## Computed longitudinal speed of sound and volume per atom of crystals of three elements

The table lists 12 crystals of three elements together with their longitudinal speed of sound and volume per atom. All values were calculated with vdW-DF in SIESTA.

```
crystal,structure,longitudinal speed of sound (km/s),volume per atom (Å³)
LiLaAg,P-6m2,3.2,26.1
LaZnAg,P-6m2,3.3,25.3
LiIn2Ir,Heusler,3.7,18.4
HfTaC2,P-4m2,5.2,15.3
TaHgO3,cubic perovskite,5.2,13.4
TaCdO3,cubic perovskite,5.6,13.3
KTaO3,cubic perovskite,7.1,13.3
TaZnO3,cubic perovskite,6.0,12.9
ZrNbC2,P4/mmm,8.4,12.5
HfNbC2,P4/mmm,7.1,12.2
ZnSiN2,R3m,7.7,11.2
LiTaO3,R3c,5.5,11.1
```

- ZrNbC2 has the highest longitudinal speed of sound in the table, 8.4 km/s. At the other end, LiLaAg has the lowest longitudinal speed of sound, 3.2 km/s.
- For most crystals here, the longitudinal speed of sound and the volume per atom change in opposite directions. A higher longitudinal speed of sound usually comes with a smaller volume per atom.
- KTaO3 and LiTaO3 go against this tendency. KTaO3 has the higher longitudinal speed of sound of the two (7.1 km/s and 5.5 km/s), but its volume per atom of 13.3 Å³ is larger than that of LiTaO3, which is 11.1 Å³.
- Down the group, the longitudinal speed of sound decreases at every step: TaZnO3 6.0 km/s, TaCdO3 5.6 km/s, TaHgO3 5.2 km/s.
- The 3 crystals that contain lithium have a mean longitudinal speed of sound of 4.1 km/s. For the rest, the mean is 6.2 km/s.